### Volume per atom and density in crystals with the fluorite structure

For 16 crystals with the fluorite structure, the volume per atom and density given below were calculated with PBE, using the unnamed plane-wave code. The column of mean atomic mass depends only on the formula of each crystal, not on the calculations.

```
crystal  volume per atom (Å³)  mean atomic mass (u)  density (g/cm³)
SiO2                     8.01                  20.0             4.15
GaB2                    11.09                  30.4             4.56
CaSn2                   32.37                  92.5             4.75
CuO2                     9.60                  31.8             5.51
GaAs2                   21.48                  73.2             5.66
ZrSe2                   23.92                  83.1             5.76
SbAs2                   26.04                  90.5             5.77
InAs2                   25.03                  88.2             5.85
HfSi2                   20.45                  78.2             6.35
CdSn2                   29.41                 116.6             6.58
YbSe2                   26.40                 110.3             6.94
CuRh2                   15.37                  89.8             9.70
PtSb2                   24.43                 146.2             9.94
CsRe2                   20.16                 168.4            13.87
TiOs2                   16.98                 142.8            13.96
FeIr2                   15.19                 146.8            16.05
```

In general, the mean atomic mass is higher where the density is higher. HfSi2 departs from this tendency: its density is higher than that of CaSn2 (6.35 g/cm³ against 4.75 g/cm³), yet its mean atomic mass is lower (78.2 u against 92.5 u). Density is the ratio of mean atomic mass to volume per atom, so the larger volume per atom of CaSn2 (32.37 Å³, against 20.45 Å³ for HfSi2) makes it the less dense crystal in spite of its heavier atoms. FeIr2 has the highest density in the table, 16.05 g/cm³. The lowest value, 4.15 g/cm³, belongs to SiO2.